## Computed bulk modulus and longitudinal speed of sound for a set of crystals of space group P-3m1

Below are 16 crystals of space group P-3m1 with their bulk modulus and longitudinal speed of sound. All values were calculated with PBEsol using VASP.

```
crystal,bulk modulus (GPa),longitudinal speed of sound (km/s)
Ti2NCl,138,7.0
CsRb2Cl3,19,3.0
BeAl2Rh3,216,6.7
Sc3AuPt2,139,4.2
Ti3Al2Mo,146,6.8
HfAl2Ru3,217,5.8
LuY2N3,178,6.8
SrCa2P2,44,5.2
LiCrS2,69,6.2
SrCa2Sb2,32,3.8
In3Te2S,51,3.2
CuAgGe2,93,4.1
NiPd,207,5.2
Nb4Si2CN,223,7.2
CaBe2N2,165,10.7
CaMg2SbAs,47,4.9
```

The tendency is clear but not strict: a higher bulk modulus usually means a higher longitudinal speed of sound. An exception: HfAl2Ru3, with bulk modulus 217 GPa, has a longitudinal speed of sound of 5.8 km/s, while Ti2NCl, with bulk modulus 138 GPa, has 7.0 km/s. So HfAl2Ru3 has the higher bulk modulus, but its longitudinal speed of sound is lower.